Table of minimum direct gaps for crystals of four elements

This table holds calculated minimum direct gaps for 11 crystals of four elements. The method is vdW-DF2, the program SIESTA. These calculations use structures previously relaxed with r2SCAN+D3(BJ). The mean atomic mass needs no calculation beyond the formula.

```
crystal	structure	mean atomic mass (u)	minimum direct gap (eV)
TiSnSeS3	P3m1	57.0	0.2
ZrHf4Se8S2	P3m1	100.1	1.0
Sc2CdSnO6	P-3m1	41.7	0.5
ZrSnSeS3	P3m1	64.2	1.2
HfSnSeS3	P3m1	78.7	1.3
GeSnBi4Te8	Cm	146.3	0.3
Hf4PtSe8S2	P3m1	107.0	1.1
W2MoSe3S3	Cm	88.5	1.5
W2Mo2SeS7	Pm	71.9	1.5
WMoTe2S2	Cm	99.9	1.3
WMoTeSe3	C2/m	107.4	1.2
```

Here the mean atomic mass says little about the minimum direct gap.